# Calculated mean nearest-neighbour distance and band gap of crystals of space group I-4m2

Using optB86b-vdW in VASP, I worked out the mean nearest-neighbour distance and band gap for 9 crystals of space group I-4m2, and these calculated values make up the table below.

```
crystal      mean nearest-neighbour distance (Å)  band gap (eV)
AlB2N3                                    1.6522            3.3
Li2MgZrO4                                 2.1015            3.1
Mg5Se3S2                                  2.5104            2.8
Cd5Se3S2                                  2.5997            0.6
GaIn2Sb2P                                 2.6419            0.0
MgScSe2I                                  2.6639            1.7
TaAl2Ni                                   2.6816            0.0
GeSb2Te2Se2                               2.9313            0.0
GaPb                                      2.9497            0.0
```

In most cases a larger band gap goes with a smaller mean nearest-neighbour distance. MgScSe2I and Cd5Se3S2 are a case where the tendency fails, since MgScSe2I has the larger band gap (1.7 eV compared with 0.6 eV) but a mean nearest-neighbour distance that is larger (2.6639 Å compared with 2.5997 Å). Of the crystals in the table, GaPb has the largest mean nearest-neighbour distance (2.9497 Å) and AlB2N3 has the smallest mean nearest-neighbour distance (1.6522 Å).